# Calculated volume per atom, band gap and effective electron mass of crystals that contain fluorine

The table below lists the volume per atom, band gap and effective electron mass of 9 crystals that contain fluorine. All values were calculated with vdW-DF in SIESTA.

\begin{tabular}{lrrr}
\hline
crystal & volume per atom (Å³) & band gap (eV) & electron mass (mₑ) \\
\hline
Cs2NiF6 (Fm-3m) & 19.771 & 1.56 & 7.4 \\
Cs2PdF6 (Fm-3m) & 20.504 & 2.05 & 4.6 \\
Cs2PtF6 (Fm-3m) & 20.515 & 2.57 & 4.3 \\
CsRbGeF6 (P3m1) & 18.358 & 5.30 & 0.8 \\
RbNaGeF6 (P3m1) & 16.384 & 5.14 & 0.7 \\
PbF2 (fluorite) & 18.746 & 4.49 & 0.6 \\
Li3Ag2F5 (Immm) & 12.751 & 1.55 & 0.6 \\
NaLi2Ag2F5 (Imm2) & 13.559 & 1.19 & 0.6 \\
Na2LiAg2F5 (Imm2) & 14.247 & 1.15 & 0.5 \\
\hline
\end{tabular}

As a rule, where the volume per atom is larger, the effective electron mass is larger too. Cs2PtF6 and Cs2NiF6 go against this tendency: Cs2PtF6 has the larger volume per atom (20.515 Å³ against 19.771 Å³), yet its effective electron mass is smaller, 4.3 mₑ against 7.4 mₑ.